All values in the table come from r2SCAN calculations in the unnamed code, and they cover the distance to the site's neighbours and change in volume per atom of 8 cadmium-doped crystals.

| crystal | crystal structure | defect | mean distance to neighbours (Å) | change in volume (%) |
|---|---|---|---|---|
| WSi2 | I4/mmm | Cd-doped, cell of 48 atoms | 2.7179 | 1.4 |
| Al2O3 | Pbcn | Cd-doped, cell of 40 atoms | 2.1712 | 3.1 |
| AlRu | CsCl type | Cd-doped, cell of 32 atoms | 2.7274 | 1.5 |
| Au | I4/mmm | Cd-doped, cell of 36 atoms | 2.9225 | 0.3 |
| Ti | hcp | Cd-doped, cell of 36 atoms | 2.9289 | 0.4 |
| W | bcc | Cd-doped, cell of 32 atoms | 2.8081 | 0.4 |
| Cu | fcc | Cd-doped, cell of 27 atoms | 2.6059 | 2.7 |
| AlNi | CsCl type | Cd-doped, cell of 32 atoms | 2.6330 | 3.1 |

Where the change in volume per atom is larger, the distance to the site's neighbours tends to be smaller. Against this, Cd-doped AlRu has a larger change in volume per atom than Cd-doped WSi2 (1.5 % against 1.4 %), while its distance to the site's neighbours is larger: 2.7274 Å against 2.7179 Å. On average, the change in volume per atom is 2.6 % for the 3 crystals that contain aluminium and 1.0 % for the others.